Gallium-doped crystals: calculated maximum gap near the Fermi level, substitution energy and distance to the site's neighbours

The table lists 14 gallium-doped crystals with their maximum gap near the Fermi level, substitution energy and distance to the site's neighbours, calculated with r2SCAN in VASP 6.6.1.

```
crystal    crystal structure                      defect  max. gap near the Fermi level (eV)  substitution energy (eV)  mean distance to neighbours (Å)
SiGe             zinc blende  Ga-doped, cell of 32 atoms                               0.758                     0.146                            2.426
Si7Sn                  I-42m  Ga-doped, cell of 32 atoms                               0.583                     0.158                            2.416
Cu2O                   Pn-3m  Ga-doped, cell of 24 atoms                               0.706                     0.162                            2.181
MgGeAs2                I-42d  Ga-doped, cell of 32 atoms                               1.208                     0.169                            2.449
RbCdF3      cubic perovskite  Ga-doped, cell of 35 atoms                               3.782                     0.199                            1.932
Si5Ge7                  P3m1  Ga-doped, cell of 36 atoms                               0.380                     0.240                            2.423
CdAs2                 I4_122  Ga-doped, cell of 24 atoms                               0.289                     0.548                            2.635
ZnCd3Se4               P-43m  Ga-doped, cell of 32 atoms                               1.020                     1.190                            2.488
ZrHfGe2O8                I-4  Ga-doped, cell of 24 atoms                               4.641                     1.688                            1.860
TiSiC2                  P3m1  Ga-doped, cell of 36 atoms                               1.266                     2.110                            2.066
Mg3CdO4                P-4m2  Ga-doped, cell of 32 atoms                               1.982                     2.230                            1.888
Mg2AlIN2               I-4m2  Ga-doped, cell of 30 atoms                               2.408                     2.703                            2.000
ScAlO3                   R32  Ga-doped, cell of 40 atoms                               4.861                     3.017                            2.018
SrTiO3      cubic perovskite  Ga-doped, cell of 35 atoms                               2.634                     6.069                            1.975
```

The distance to the site's neighbours and the maximum gap near the Fermi level tend to move in opposite directions: a larger distance to the site's neighbours usually means a smaller maximum gap near the Fermi level. For Ga-doped ScAlO3 and Ga-doped Mg3CdO4, the distance to the site's neighbours is 2.018 Å and 1.888 Å, and the maximum gap near the Fermi level is 4.861 eV and 1.982 eV. Here the crystal with the larger distance to the site's neighbours has the larger maximum gap near the Fermi level, against the tendency. The 5 crystals that contain oxygen have a mean distance to the site's neighbours of 1.984 Å, the others one of 2.315 Å. Ga-doped CdAs2 has the largest distance to the site's neighbours in the table, 2.635 Å, and Ga-doped ZrHfGe2O8 the smallest, 1.860 Å. With distances to the site's neighbours of 2.000 Å and 2.018 Å, Ga-doped Mg2AlIN2 and Ga-doped ScAlO3 are almost equal in this respect. Their maximum gaps near the Fermi level, 2.408 eV and 4.861 eV, are not. Defect energies are given for neutral defects, with atoms exchanged with the pure elements.